The formation energy and density given here for 16 crystals that contain titanium were calculated, with MACE-MPA-0 as the method and MACE 0.3.16 as the code. Keep in mind that the mean atomic mass comes from the formula alone, not from the calculations.

| crystal | structure | mean atomic mass (u) | formation energy (eV/atom) | density (g/cm³) |
|---|---|---|---|---|
| TiCuSn | P6_3mc | 77 | −0.22 | 7.441 |
| TiNb2CN2 | I4/mmm | 46 | −1.02 | 7.105 |
| TiCd | R-3m | 80 | 0.12 | 6.957 |
| Ti4NiCu5 | P4/mmm | 57 | −0.04 | 6.747 |
| ZrTiFe2H2 | Amm2 | 42 | −0.25 | 6.734 |
| BaTi2PbO6 | Pm | 54 | −2.85 | 6.712 |
| TiAlCoCu | Pmm2 | 49 | −0.22 | 6.145 |
| La2Ti2TeO5 | P4/mmm | 58 | −2.67 | 6.013 |
| Ba3ZrTi2O9 | P4/mmm | 50 | −3.26 | 5.910 |
| HfTi3Si4 | Pmn2_1 | 54 | −0.77 | 5.856 |
| CaZrTiPbO6 | P4mm | 48 | −2.90 | 5.809 |
| Zr2TiGeO8 | P-4m2 | 36 | −2.82 | 5.367 |
| SrTiO3 | Amm2 | 37 | −3.30 | 4.928 |
| ZrTiO4 | I4_1md | 34 | −3.30 | 4.690 |
| ZrTi3O8 | Cmmm | 30 | −3.23 | 4.435 |
| KTiSn2O6 | Amm2 | 42 | −2.01 | 3.482 |

The density ranges from 3.482 g/cm³ for KTiSn2O6 to 7.441 g/cm³ for TiCuSn. The mean atomic mass and the density broadly follow each other in this table: where one is higher, the other is mostly higher.

Compare La2Ti2TeO5 and TiNb2CN2: La2Ti2TeO5 has a higher mean atomic mass, 58 u against 46 u, and still its density of 6.013 g/cm³ is lower than the 7.105 g/cm³ of TiNb2CN2. La2Ti2TeO5 is less dense than TiNb2CN2 even though its atoms are heavier. The reason is that they take up more room, with a volume per atom of 16.048 Å³ against 10.662 Å³, and density is the mean atomic mass divided by the volume per atom. The tendency also fails for HfTi3Si4 and ZrTiFe2H2. Although the mean atomic mass of HfTi3Si4 (54 u) is higher than that of ZrTiFe2H2 (42 u), the density of HfTi3Si4 (5.856 g/cm³) is lower than that of ZrTiFe2H2 (6.734 g/cm³). The lower density of HfTi3Si4 comes from the room its atoms take up. The volume per atom is 15.397 Å³ for HfTi3Si4 and 10.389 Å³ for ZrTiFe2H2, and this outweighs the heavier atoms of HfTi3Si4, because density is mean atomic mass divided by volume per atom. The 9 crystals that contain oxygen have a mean density of 5.261 g/cm³, the others one of 6.712 g/cm³.